Films that contain platinum: calculated mean nearest-neighbour distance and work function

The table below summarises the mean nearest-neighbour distance and work function of 12 films that contain platinum. All values were obtained from PBEsol calculations performed in GPAW 26.7.0.

```
crystal,crystal structure,film,mean nearest-neighbour distance (Å),work function (eV)
Pd2Pt(111),–,"13 Å, Pt at the surface",2.7343,5.854
SrCaCdPt2(010),Imm2,5.8 Å,2.7275,3.511
Sc2ZnPt(110),Heusler,9.3 Å,2.7083,3.713
PtIr(010),Pmmn,9.6 Å,2.6553,5.696
SrPtGe3(100),I4mm,9.0 Å,2.6303,4.020
Zn2PdPt(001),Cmcm,6.1 Å,2.6011,4.718
Pt2Te3S(10-10),–,"14 Å, S at the surface",2.5826,5.490
Ga4Pt(110),Ccce,7.6 Å,2.5045,4.262
NiPtGe2(100),Pmn2_1,3.6 Å,2.4610,4.963
Al2CuPt(100),P2_1,9.5 Å,2.4606,4.635
Pt4Si3Ge3Sn2(010),–,"8 Å, Pt at the surface",2.4502,4.572
Pt2SiGe(100),Pmn2_1,7.3 Å,2.4082,4.903
```

Comparison of the mean nearest-neighbour distance with the work function reveals no consistent trend across these crystals. Across the table, the mean nearest-neighbour distance spans from 2.4082 Å in Pt2SiGe(100) up to 2.7343 Å in Pd2Pt(111). The mean nearest-neighbour distance of Pd2Pt(111) (2.7343 Å) is very close to that of SrCaCdPt2(010) (2.7275 Å), whereas their work functions are distinctly different, at 5.854 eV and 3.511 eV respectively.